This table brings together the ionisation energy and mean nearest-neighbour distance of 10 films with (001) faces. The numbers come from calculations with r2SCAN+D3(BJ) in the unnamed plane-wave code.

\begin{tabular}{lrrrr}
\hline
crystal & crystal structure & film & ionisation energy (eV) & mean nearest-neighbour distance (Å) \\
\hline
ScN(001) & rock salt & 6.8 Å & 3.60 & 2.1946 \\
Ba2HfO4(001) & I4/mmm & 20.0 Å & 3.84 & 2.2602 \\
Li9Bi2Sb(001) & Immm & 7.0 Å & 4.20 & 2.7186 \\
Ca2PN3(001) & Cmce & 16.8 Å & 4.27 & 1.8798 \\
Na2Be2O3(001) & P2\_1/c & 7.4 Å & 4.86 & 1.7682 \\
BaTiS4(001) & C2/c & 11.1 Å & 5.42 & 2.3137 \\
Ag2CO3(001) & P2\_1/m & 9.8 Å & 6.40 & 1.5750 \\
HfO2(001) & P2\_1/c & 7.9 Å & 7.49 & 1.9863 \\
SiO2(001) & rutile & 5.3 Å & 8.28 & 1.6641 \\
CO2(001) & P4\_12\_12 & 4.2 Å & 9.41 & 1.2857 \\
\hline
\end{tabular}

CO2(001) stands out with the highest ionisation energy in the table (9.41 eV), and ScN(001) has the lowest ionisation energy (3.60 eV). Sorting the table by ionisation energy shows that the mean nearest-neighbour distance mostly goes the other way, so a higher ionisation energy tends to go with a smaller mean nearest-neighbour distance. Compare Li9Bi2Sb(001) with ScN(001): the ionisation energy is higher for Li9Bi2Sb(001) (4.20 eV against 3.60 eV), while the mean nearest-neighbour distance is larger (2.7186 Å against 2.1946 Å). BaTiS4(001) and Ca2PN3(001) break the pattern as well: BaTiS4(001) has the higher ionisation energy (5.42 eV against 4.27 eV), yet its mean nearest-neighbour distance is larger than that of Ca2PN3(001) (2.3137 Å against 1.8798 Å). A nearly equal ionisation energy, 4.20 eV for Li9Bi2Sb(001) and 4.27 eV for Ca2PN3(001), does not mean a similar mean nearest-neighbour distance: here it is 2.7186 Å against 1.8798 Å.